## Data on films that contain selenium: band gap, ionisation energy and electron affinity

This table collects calculated band gap, ionisation energy and electron affinity for 7 films that contain selenium, obtained with MS2 as implemented in GPAW. Geometries come from an earlier relaxation with PBEsol.

| crystal | crystal structure | film | band gap (eV) | ionisation energy (eV) | electron affinity (eV) |
|---|---|---|---|---|---|
| GaCuSe2(110) | I-42d | 5.9 Å | 0.672 | 5.38 | 4.7 |
| InCuSeS(11-20) | P3m1 | 6.0 Å | 0.676 | 5.07 | 4.4 |
| Ti3Se2O4(001) | – | 7 Å, Se at the surface | 0.871 | 6.35 | 5.5 |
| CdHgTeSe(11-20) | R3m | 6.7 Å | 1.124 | 5.35 | 4.2 |
| Cd2TeSe(11-20) | R3m | 11.1 Å | 1.452 | 5.53 | 4.1 |
| ZnSe(110) | zinc blende | 17.9 Å | 1.986 | 5.82 | 3.8 |
| RbBSe3(010) | P2_1/c | 18.4 Å | 2.126 | 3.99 | 1.9 |

The band gap ranges from 0.672 eV for GaCuSe2(110) to 2.126 eV for RbBSe3(010). Across the table, band gap and electron affinity tend to move in opposite directions: where the band gap is larger, the electron affinity is mostly smaller. One case against the tendency: Ti3Se2O4(001), with a larger band gap than GaCuSe2(110) (0.871 eV against 0.672 eV), has an electron affinity of 5.5 eV, which is larger than the 4.7 eV of GaCuSe2(110).